Calculations with PBEsol in Quantum ESPRESSO gave the shear modulus, linear thermal expansion coefficient at 300 K, entropy at 298 K and Poisson's ratio of 10 crystals of two elements, which are collected in the table.

| crystal | shear modulus (GPa) | linear thermal expansion at 300 K (×10⁻⁶/K) | entropy at 298 K (J/(K·mol of atoms)) | Poisson's ratio |
|---|---|---|---|---|
| Be5Pd (F-43m) | 140 | 11 | 13.6 | 0.151 |
| ZrC (rock salt) | 172 | 5 | 16.3 | 0.207 |
| MgSe (rock salt) | 44 | 17 | 33.0 | 0.222 |
| BaSe (rock salt) | 23 | 14 | 45.7 | 0.262 |
| AlRu (CsCl type) | 116 | 8 | 25.4 | 0.277 |
| InTe (Immm) | 26 | 22 | 49.7 | 0.279 |
| TaW7 (Im-3m) | 154 | 4 | 32.5 | 0.289 |
| TaAl (Cmmm) | 70 | 7 | 29.1 | 0.316 |
| La2S3 (P-3m1) | 22 | 11 | 34.6 | 0.342 |
| PdGe2 (fluorite) | 8 | 12 | 39.3 | 0.465 |

- A higher shear modulus mostly goes together with a lower entropy at 298 K in this table.
- InTe and La2S3 do not follow the tendency. The shear modulus is 26 GPa for InTe and 22 GPa for La2S3, so higher for InTe, while the entropy at 298 K of InTe (49.7 J/(K·mol of atoms)) is higher than that of La2S3 (34.6 J/(K·mol of atoms)).
- A further exception concerns TaW7 and AlRu. TaW7 has the higher shear modulus of the two (154 GPa against 116 GPa), yet its entropy at 298 K is higher than that of AlRu (32.5 J/(K·mol of atoms) against 25.4 J/(K·mol of atoms)).
- Of all entries, ZrC has the highest shear modulus (172 GPa) and PdGe2 the lowest (8 GPa).